# Crystals of space group P3m1 that contain nitrogen: density and volume per atom

The table lists density and volume per atom for 11 crystals of space group P3m1 that contain nitrogen. All values were calculated with LDA in SIESTA.

\begin{tabular}{lrr}
\hline
crystal & density (g/cm³) & volume per atom (Å³) \\
\hline
Y2AlInN4 & 5.156 & 15.123 \\
AlIn5PN5 & 6.154 & 15.787 \\
Ga3InAsN3 & 6.238 & 14.672 \\
MgSnN2 & 5.064 & 14.020 \\
ZnSnN2 & 6.636 & 13.269 \\
CdGeN2 & 6.674 & 13.252 \\
Al3PN2 & 2.997 & 12.922 \\
TiNb2CN2 & 7.419 & 10.210 \\
TaVN2 & 9.478 & 11.384 \\
Cr2WMoN4 & 10.397 & 8.780 \\
Al3AsPN & 3.207 & 17.331 \\
\hline
\end{tabular}

The volume per atom mostly runs against the density. A higher density tends to mean a smaller volume per atom. AlIn5PN5 goes against this: its density is higher than that of Al3PN2 (6.154 g/cm³ against 2.997 g/cm³), yet its volume per atom is larger (15.787 Å³ against 12.922 Å³). The mean atomic mass of AlIn5PN5 is 58.51 u, against 23.32 u for Al3PN2. This is why AlIn5PN5 is the denser of the two, despite its larger volume per atom. The mean density is 4.378 g/cm³ over the 4 crystals that contain aluminium. Over the others it is 7.415 g/cm³. Volumes from LDA tend to be a little too small, so densities come out a little too high.